The table lists the minimum direct gaps of 11 crystals of three elements, calculated with HSE06 in VASP. All structures used here had first been relaxed with r2SCAN. The column for mean atomic mass follows from the formula of each crystal and does not depend on the calculations.

| crystal | minimum direct gap (eV) | mean atomic mass (u) |
|---|---|---|
| Rb2SiF6 (Fm-3m) | 9.6 | 34.78 |
| LaAlO3 (R-3c) | 5.4 | 42.78 |
| Pb3As2O8 (C2) | 4.7 | 69.19 |
| ScTaO4 (Cmmm) | 4.1 | 48.32 |
| HfTiO4 (Pmmn) | 3.7 | 48.39 |
| Bi2TeO6 (Cmce) | 2.8 | 71.28 |
| Mg2TeSe (R-3m) | 2.1 | 63.80 |
| Ga5As4P (R3m) | 1.6 | 67.93 |
| AlIn7N8 (Pm) | 1.0 | 58.92 |
| Cd2HgSe3 (P3m1) | 0.8 | 110.39 |
| Ga3In2Sb5 (I-4m2) | 0.4 | 104.76 |

As a tendency, the minimum direct gap decreases as the mean atomic mass increases, so crystals with a higher mean atomic mass mostly show a smaller minimum direct gap. An exception is Pb3As2O8, whose mean atomic mass of 69.19 u is higher than that of AlIn7N8 (58.92 u), while its minimum direct gap, 4.7 eV, is larger than that of AlIn7N8, 1.0 eV.